Computed values for crystals of two elements: density of states near the Fermi level, degree of spin polarisation near the Fermi level and Fermi velocity

The table below covers 10 crystals of two elements. For each one it gives the density of states near the Fermi level, degree of spin polarisation near the Fermi level and Fermi velocity as I computed them with PW91 in VASP.

```
crystal  structure  DOS within 0.2 eV of the Fermi level (states/eV per atom)  degree of spin polarisation (%)  mean Fermi velocity (×10⁵ m/s)
AlRu3        Fm-3m                                                        1.0                             5.24                             2.1
CoPt     CsCl type                                                        1.8                            85.01                             2.3
CoPd     CsCl type                                                        1.7                            88.50                             2.4
AlFe3        Fm-3m                                                        0.9                            45.38                             2.4
NiPd          R-3m                                                        1.7                            77.13                             2.8
Co3Pd       P4/mmm                                                        1.2                            73.12                             2.9
CoPd       WC type                                                        1.1                            75.54                             3.2
CoRh          R-3m                                                        1.6                            22.97                             3.5
CrSi2     fluorite                                                        0.9                            11.39                             4.0
MnAu     CsCl type                                                        0.7                            50.08                             5.6
```

I get the highest degree of spin polarisation near the Fermi level for CoPd (CsCl type), 88.50 %, and the lowest degree of spin polarisation near the Fermi level for AlRu3, 5.24 %. In general, the degree of spin polarisation near the Fermi level and the density of states near the Fermi level go up together here. Where the degree of spin polarisation near the Fermi level is higher, the density of states near the Fermi level tends to be higher too.

One case that doesn't fit is MnAu compared with AlRu3. The degree of spin polarisation near the Fermi level of MnAu is 50.08 % and that of AlRu3 is 5.24 %, but the density of states near the Fermi level of MnAu (0.7 states/eV per atom) is lower than the 1.0 states/eV per atom of AlRu3. The mean degree of spin polarisation near the Fermi level is 78.57 % among the 4 crystals that contain palladium, against 36.68 % among those that don't.